This table gives calculated values, not measured ones: the substitution energy and change in volume per atom of 11 point defects in crystals that contain nitrogen, obtained with MACE-MPA-0 in MACE 0.3.16.

| crystal | crystal structure | defect | substitution energy (eV) | change in volume (%) |
|---|---|---|---|---|
| AlGaPN | Pmm2 | S-doped, cell of 32 atoms | −0.781 | 0.14 |
| In2AsN | R3m | Sn-doped, cell of 28 atoms | 0.584 | 0.44 |
| Al3GaPN3 | P3m1 | Si-doped, cell of 32 atoms | 0.738 | 0.06 |
| Ti4Al2CN | P-3m1 | Fe-doped, cell of 32 atoms | 1.697 | −0.77 |
| TaNbN | P4/nmm | S-doped, cell of 24 atoms | 1.896 | 3.56 |
| Zr2HfNbN4 | P-6m2 | B-doped, cell of 32 atoms | 1.951 | 1.07 |
| Si2N2O | Cmc2_1 | C-doped, cell of 30 atoms | 2.808 | 0.79 |
| Hf3CN2 | P2/m | H-doped, cell of 24 atoms | 3.017 | 0.17 |
| Al3P2N | C222 | Si-doped, cell of 24 atoms | 3.594 | 6.68 |
| Zr3Si3N8 | R3 | Ge-doped, cell of 28 atoms | 4.697 | 5.22 |
| Hf2TiVN4 | P2/m | Bi-doped, cell of 32 atoms | 6.628 | 5.19 |

The substitution energy ranges from −0.781 eV for S-doped AlGaPN to 6.628 eV for Bi-doped Hf2TiVN4. The table shows a tendency for the substitution energy to increase along with the change in volume per atom. Counter to this tendency, the substitution energy of S-doped TaNbN (1.896 eV) is lower than that of H-doped Hf3CN2 (3.017 eV), even though the change in volume per atom of S-doped TaNbN is larger (3.56 % vs 0.17 %). S-doped AlGaPN and Fe-doped Ti4Al2CN also depart from the tendency: S-doped AlGaPN has the larger change in volume per atom (0.14 % against −0.77 %), yet its substitution energy is lower (−0.781 eV against 1.697 eV). For the 3 crystals that contain hafnium, the mean substitution energy comes to 3.865 eV. The remaining crystals average 1.904 eV. Defect energies here are for neutral defects, with the pure elements as the reference for added or removed atoms.